**Crystals that contain nitrogen: computed density, volume per atom and formation energy**

We calculated the density, volume per atom and formation energy of 11 crystals that contain nitrogen. The method was PET-OMAD-S, and the program was UPET 0.3.1. The results are in the table.

```
crystal	density (g/cm³)	volume per atom (Å³)	formation energy (eV/atom)
Al4In2Sb5N (P3m1)	4.9	27.4	0.0271
Ba2MgN2 (I4/mmm)	4.6	23.4	-0.4279
Y3GaN4 (P-43m)	5.1	16.1	-1.2123
Y9ScIn2N12 (C2/m)	6.3	13.7	-1.5490
Al4AsN3 (Amm2)	3.6	13.1	-0.8562
Ti8VAlC3N3 (P3m1)	5.0	11.3	-1.1618
Ge3N4 (I-43d)	5.8	11.3	-0.1525
Hf5Nb3N8 (P2/m)	12.0	11.1	-1.6741
Nb3Al3N8 (R-3m)	5.2	10.8	-1.0665
TaNb2N3 (P-6m2)	10.6	10.7	-1.3543
HfTiTaN3 (P3m1)	12.0	10.4	-1.6679
```

Density and formation energy tended to move in opposite directions. A higher density usually came with a lower formation energy. Compare Ge3N4 with Ti8VAlC3N3. The density of Ge3N4 was 5.8 g/cm³, that of Ti8VAlC3N3 was 5.0 g/cm³. The formation energy came to -0.1525 eV/atom and -1.1618 eV/atom. So the formation energy of Ge3N4 was higher, against the tendency. The mean density was 4.7 g/cm³ for the 4 crystals that contain aluminium. It was 8.1 g/cm³ for all other crystals.